**The density of states near the Fermi level and work function of films that contain aluminium**

The density of states near the Fermi level and work function of 11 films that contain aluminium are shown below. They were computed with SIESTA 5.4.2 at the WC level. The calculations used structures relaxed beforehand with PBEsol.

| crystal | crystal structure | film | DOS within 0.2 eV of the Fermi level (states/eV per atom) | work function (eV) |
|---|---|---|---|---|
| AlB3N4(10-10) | – | 9 Å, Al at the surface | 0.13 | 3.92 |
| AlAg(11-20) | R-3m | 10.2 Å | 0.38 | 4.12 |
| Al4Ni3Pt(110) | P4/mmm | 10.2 Å | 0.46 | 4.70 |
| CrAlCo2(110) | Heusler | 4.0 Å | 1.11 | 4.75 |
| Al2Ni3Cu4(010) | – | 11 Å, Al at the surface | 0.55 | 4.51 |
| AlAu(001) | Pnma | 6.3 Å | 0.33 | 4.12 |
| AlCoCu(110) | I4mm | 8.0 Å | 0.83 | 4.65 |
| AlFeCo2(110) | Heusler | 6.0 Å | 0.81 | 4.65 |
| Al9Pt2(001) | P2_1/c | 8.8 Å | 0.35 | 4.24 |
| Al3InPt2(311) | – | 7 Å, In at the surface | 0.52 | 4.17 |
| Al2Pt(311) | – | 7 Å, Al at the surface | 0.54 | 4.33 |

The table shows a tendency. The higher the density of states near the Fermi level, the larger the work function, in most cases. Compare Al2Ni3Cu4(010) and Al4Ni3Pt(110). The density of states near the Fermi level is 0.55 states/eV per atom for Al2Ni3Cu4(010) and 0.46 states/eV per atom for Al4Ni3Pt(110). The work function is 4.51 eV for Al2Ni3Cu4(010) and 4.70 eV for Al4Ni3Pt(110). So Al2Ni3Cu4(010) has the higher density of states near the Fermi level but the smaller work function. The density of states near the Fermi level of CrAlCo2(110) is 1.11 states/eV per atom. This is the highest value in the table. The density of states near the Fermi level of AlB3N4(10-10) is the lowest, at 0.13 states/eV per atom.